Crystals that contain chromium: net spin moment per atom and band gap on the k-point mesh

For 12 crystals that contain chromium, net spin moment per atom and band gap on the k-point mesh were calculated with PBE+U using VASP 6.6.1. The results are listed below. A gap below 0.1 eV counts as zero.

```
crystal                net moment per atom (μB)  gap on the k-point mesh (eV)
CrCdF5 (C2/c)                             0.000                           3.4
CrInF5 (Cmcm)                             0.000                           2.1
CaTaCrO5 (C2/c)                           0.000                           1.5
Li8CrO6 (P6_3cm)                          0.133                           2.3
Cr3AgO2F6 (P2_1/c)                        0.250                           1.8
CrCdGeO5 (C2/c)                           0.250                           0.6
ZnCr3NiO8 (Cmc2_1)                        0.308                           0.6
GdCr4Cu3O12 (Immm)                        0.350                           0.4
Sr2Ca2Cr3O10 (I4/mmm)                     0.353                           0.6
Cr2Al4O9 (Pbam)                           0.400                           1.7
GdCr6Ge6 (P6/mmm)                         0.471                           0.0
MnCr3Ag2O8 (R3m)                          0.928                           0.0
```

Band gap on the k-point mesh generally runs against net spin moment per atom: crystals whose net spin moment per atom is larger mostly have a smaller band gap on the k-point mesh. Cr2Al4O9 and CrCdGeO5 do not fit this pattern. Net spin moment per atom is larger for Cr2Al4O9 (0.400 μB against 0.250 μB), while its band gap on the k-point mesh is larger (1.7 eV against 0.6 eV). The 3 crystals that contain fluorine have a mean net spin moment per atom of 0.083 μB. The others average 0.355 μB.